We calculate the surface energy and mean nearest-neighbour distance of 7 films with (110) faces that contain gallium with PET-OMat-S, running UPET, and collect the results in this table.

| crystal | crystal structure | film | surface energy (J/m²) | mean nearest-neighbour distance (Å) |
|---|---|---|---|---|
| GaN(110) | zinc blende | 9.5 Å | 1.7 | 1.93 |
| Ga2Au(110) | antifluorite | 8.8 Å | 0.6 | 2.65 |
| GaFe(110) | CsCl type | 6.1 Å | 1.1 | 2.50 |
| Mn2GaCo(110) | F-43m | 6.0 Å | 1.9 | 2.44 |
| TiGa(110) | P4/mmm | 15.7 Å | 1.4 | 2.79 |
| GaCoAgAu(110) | P4mm | 8.2 Å | 0.9 | 2.55 |
| MnCr3AlGa(110) | P4mm | 8.2 Å | 2.0 | 2.41 |

Crystals with a higher surface energy mostly have a smaller mean nearest-neighbour distance. TiGa(110) breaks the pattern relative to GaCoAgAu(110). Its surface energy is higher (1.4 J/m² against 0.9 J/m²), while its mean nearest-neighbour distance is larger (2.79 Å against 2.55 Å). The surface energy ranges from 0.6 J/m² for Ga2Au(110) to 2.0 J/m² for MnCr3AlGa(110).